# Debye temperature, longitudinal speed of sound and shear modulus of crystals of space group I-4

Here are the calculated Debye temperature, longitudinal speed of sound and shear modulus of 11 crystals of space group I-4. Method: PET-OMat-S, run in UPET 0.3.1. Mean atomic masses come from the formulas, not from the calculations.

```
crystal      elastic Debye temperature (K)  longitudinal speed of sound (km/s)  shear modulus (GPa)  mean atomic mass (u)
Mg4HgTe5                            156.06                                 3.2                   10                  93.6
Ga2HgTe4                            163.85                                 2.8                   15                 121.5
ZnAg2SiSe4                          209.69                                 3.8                   17                  78.1
Ga2HgSe4                            197.33                                 3.1                   18                  93.7
BeAg2SnS4                           258.04                                 4.4                   21                  59.0
Ga2HgS4                             247.90                                 3.7                   22                  66.9
ZnAlCdAgS4                          283.41                                 4.8                   23                  55.1
GaInCdSiAs4                         275.79                                 4.4                   30                  78.1
Mg2SiGeP4                           421.33                                 6.5                   33                  34.2
Zn2SiGeP4                           462.39                                 6.3                   54                  44.4
Al2GaBN4                            921.79                                10.0                  146                  23.8
```

- In most cases, the crystal with the higher longitudinal speed of sound has the lower mean atomic mass.
- The trend fails for GaInCdSiAs4 and Ga2HgS4. GaInCdSiAs4 has the higher longitudinal speed of sound of the two, 4.4 km/s against 3.7 km/s. Still, its mean atomic mass is higher, at 78.1 u against 66.9 u.
- The 4 crystals that contain mercury have a mean longitudinal speed of sound of 3.2 km/s. For the others, the mean is 5.7 km/s.

These calculations do not show whether all of these crystals can be made. Some exist only on paper.